Here are 8 crystals that contain germanium together with their band gaps. These values are calculated, not measured: the method is PBEsol, and the program is FLEUR. The atomic positions and cell shapes were taken from a relaxation with rev-vdW-DF2. Unlike the other columns, the mean atomic mass was not calculated with the method above but worked out from the formula.

| crystal | band gap (eV) | mean atomic mass (u) |
|---|---|---|
| GePbC2 (P3m1) | 0.0 | 76.0 |
| GePbI2Cl2 (R-3m) | 1.2 | 100.8 |
| GaGe2SbTe5 (P3m1) | 0.0 | 108.3 |
| GeBi2Te4 (R-3m) | 0.5 | 143.0 |
| GeSnC2 (P3m1) | 0.0 | 53.8 |
| Ge2SeS (P2_1/m) | 0.9 | 64.1 |
| Ge2Sb2Te5 (P-3m1) | 0.3 | 114.1 |
| InGe2SbTe5 (P3m1) | 0.0 | 113.3 |

The 3 crystals that contain antimony have a mean band gap of 0.1 eV. For the others, the mean is 0.5 eV. Comparing mean atomic mass with band gap, we find no clear relation between the two in this table.

As a rule, PBEsol underestimates band gaps compared with measurement. As always with such calculations, they do not show whether all of these crystals can be made, and some have only been studied on paper.